**A table of scandium-doped crystals with their maximum gap near the Fermi level and change in volume per atom**

We calculated the maximum gap near the Fermi level and change in volume per atom for 10 scandium-doped crystals with PBEsol in the unnamed plane-wave code. The results are given in the table.

| crystal | crystal structure | defect | max. gap near the Fermi level (eV) | change in volume (%) |
|---|---|---|---|---|
| LiTaO3 | R3c | Sc-doped, cell of 40 atoms | 3.563 | 2.4 |
| CaMoO4 | I4_1/a | Sc-doped, cell of 48 atoms | 3.099 | -2.7 |
| SrSiO3 | cubic perovskite | Sc-doped, cell of 40 atoms | 2.939 | 0.2 |
| SrTiO3 | I4/mcm | Sc-doped, cell of 40 atoms | 2.324 | -1.5 |
| BaLaAlS4 | P2_1/m | Sc-doped, cell of 28 atoms | 1.580 | -1.5 |
| GaP | zinc blende | Sc-doped, cell of 32 atoms | 1.369 | 1.7 |
| Ti2GaPt2Sb | I-42d | Sc-doped, cell of 24 atoms | 0.715 | 1.2 |
| GaAs | wurtzite | Sc-doped, cell of 48 atoms | 0.555 | 1.1 |
| CdAs2 | I4_122 | Sc-doped, cell of 24 atoms | 0.282 | -0.2 |
| GaSb | zinc blende | Sc-doped, cell of 32 atoms | 0.244 | 1.4 |

In this table, the change in volume per atom and the maximum gap near the Fermi level showed no clear relation to each other. The 4 crystals that contain gallium had a mean change in volume per atom of 1.4 %, against -0.6 % for the rest. Of all entries, Sc-doped LiTaO3 had the largest change in volume per atom (2.4 %) and Sc-doped CaMoO4 the smallest change in volume per atom (-2.7 %).